**Calculated density, minimum direct gap and minimum optical phonon frequency for crystals that contain lithium**

The table holds calculated density, minimum direct gap and minimum optical phonon frequency for 6 crystals that contain lithium. All runs used optB88-vdW in CP2K.

| crystal | structure | density (g/cm³) | minimum direct gap (eV) | min. optical phonon at Γ (cm⁻¹) |
|---|---|---|---|---|
| LiCuBrCl | P3m1 | 3.49 | 1.0 | 24.7 |
| LiTaTe2 | P6_3/mmc | 7.93 | 0.8 | 33.4 |
| Li3NbS4 | P-43m | 1.87 | 3.0 | 96.4 |
| LiAlS2 | R-3m | 2.54 | 3.1 | 182.5 |
| LiZnP | half-Heusler | 3.55 | 1.3 | 228.8 |
| LiCoO2 | R-3m | 4.98 | 1.3 | 243.9 |

- The density and the minimum direct gap tend to move in opposite directions in this table.
- Compare LiCoO2 with LiCuBrCl: LiCoO2 has the higher density (4.98 g/cm³ versus 3.49 g/cm³), but a minimum direct gap (1.3 eV) that is larger than that of LiCuBrCl (1.0 eV).
- I find the highest density for LiTaTe2 (7.93 g/cm³) and the lowest for Li3NbS4 (1.87 g/cm³).